### Computed change in volume per atom and distance to the site's neighbours of lutetium-doped crystals

Here are the calculated change in volume per atom and distance to the site's neighbours for 9 lutetium-doped crystals, obtained with PET-OMat-S in UPET.

| crystal | crystal structure | defect | change in volume (%) | mean distance to neighbours (Å) |
|---|---|---|---|---|
| CeMo2Si2C | Cmmm | Lu-doped, +1% biaxial strain in the (110) plane, cell of 24 atoms | -0.398 | 2.61 |
| WO3 | P4/nmm | Lu-doped, cell of 32 atoms | 4.638 | 2.10 |
| SrCaF4 | P4/mmm | Lu-doped, cell of 24 atoms | 0.253 | 2.28 |
| Zr3HfO8 | Amm2 | Lu-doped, cell of 24 atoms | 0.864 | 2.23 |
| Zr3GeO8 | I-42m | Lu-doped, cell of 24 atoms | 1.433 | 2.17 |
| ZrTiPb2O6 | P4mm | Lu-doped, cell of 40 atoms | 2.988 | 2.16 |
| ThPt2 | cubic Laves | Lu-doped, cell of 24 atoms | -0.937 | 3.25 |
| ScSbO4 | I-4 | Lu-doped, cell of 48 atoms | 1.019 | 2.06 |
| YC2 | I4/mmm | Lu-doped, cell of 24 atoms | -1.099 | 2.59 |

Crystals with a larger change in volume per atom mostly have a smaller distance to the site's neighbours, though not without exceptions. Lu-doped ZrTiPb2O6 and Lu-doped ScSbO4 go against this. The change in volume per atom of Lu-doped ZrTiPb2O6 is larger (2.988 % against 1.019 %), but its distance to the site's neighbours is larger (2.16 Å against 2.06 Å). The change in volume per atom ranges from -1.099 % for Lu-doped YC2 to 4.638 % for Lu-doped WO3.